# Computed volume per atom, formation energy and density for a set of crystals that contain titanium

Each row of the table corresponds to one of 11 crystals that contain titanium and gives its volume per atom, formation energy and density. The values were calculated with SevenNet-0 using SevenNet.

| crystal | structure | volume per atom (Å³) | formation energy (eV/atom) | density (g/cm³) |
|---|---|---|---|---|
| Zr2HfTiO8 | C222 | 13.962 | -3.3279 | 5.32 |
| HfTiNb2O8 | C222 | 13.266 | -2.8644 | 5.63 |
| HfTiNb2O8 | Pm | 12.047 | -2.8602 | 6.20 |
| Ti4Pb2O9F2 | C2/m | 12.911 | -2.7521 | 5.96 |
| BaTi2SnO6 | P4/mmm | 12.739 | -2.6791 | 5.84 |
| HfTiSn2O6 | P4/mmm | 13.335 | -2.3254 | 6.97 |
| ZrTiN2 | P4/mmm | 11.099 | -1.6881 | 6.25 |
| Ti4CN3 | R-3m | 9.746 | -1.5888 | 5.23 |
| HfTiN | Cmmm | 13.974 | -1.3025 | 9.52 |
| TiVCN | R3m | 9.406 | -1.0628 | 5.51 |
| TiAl2 | Fddd | 16.429 | -0.3819 | 3.43 |

No clear trend connects the volume per atom with the density here. Throughout this data set, density is obtained by dividing the mean atomic mass in u by the volume per atom in Å³ and multiplying by 1.6605, which yields g/cm³. Although the volume per atom of Zr2HfTiO8 is close to that of HfTiN, at 13.962 Å³ compared with 13.974 Å³, the two crystals have clearly different densities, 5.32 g/cm³ for Zr2HfTiO8 and 9.52 g/cm³ for HfTiN.